Crystals of space group R32: band gaps

The band gaps given here for 16 crystals of space group R32 came from PBEsol calculations run in CP2K. The mean atomic mass in the table was not a result of the calculations but followed from the formula.

| crystal | mean atomic mass (u) | band gap (eV) |
|---|---|---|
| Ta2NbN3 | 82.80 | 0.00 |
| CrBiO3 | 61.79 | 0.22 |
| LaRu2BiO6 | 64.60 | 0.00 |
| Ce2CdHgO6 | 68.92 | 2.07 |
| SrTiAl2O6 | 28.54 | 1.92 |
| Nb3Ga2W3 | 121.21 | 0.00 |
| ZnCdW2O6 | 64.15 | 0.00 |
| AlGaO3 | 28.94 | 3.73 |
| SrAl2SnO6 | 35.63 | 0.83 |
| KLiTa2O6 | 50.39 | 2.54 |
| SrHfAl2O6 | 41.61 | 3.78 |
| LaFe2BiO6 | 55.56 | 0.00 |
| SrZrAl2O6 | 32.88 | 3.66 |
| Pd3Se2 | 95.44 | 0.00 |
| ZnSiO3 | 28.29 | 3.08 |
| Au5Sn | 183.93 | 0.00 |

In most pairs of crystals, the one with the larger band gap had the lower mean atomic mass. Ce2CdHgO6 and LaFe2BiO6 did not fit this. The band gap of Ce2CdHgO6 was larger (2.07 eV against 0.00 eV), but its mean atomic mass, 68.92 u, was higher than the 55.56 u of LaFe2BiO6. The series SrTiAl2O6 1.92 eV, SrZrAl2O6 3.66 eV, SrHfAl2O6 3.78 eV differed in only one element, taken from successive rows of one group, and its band gap increased step by step. PBEsol usually underestimates band gaps compared with measurement, and the values here were calculated with it.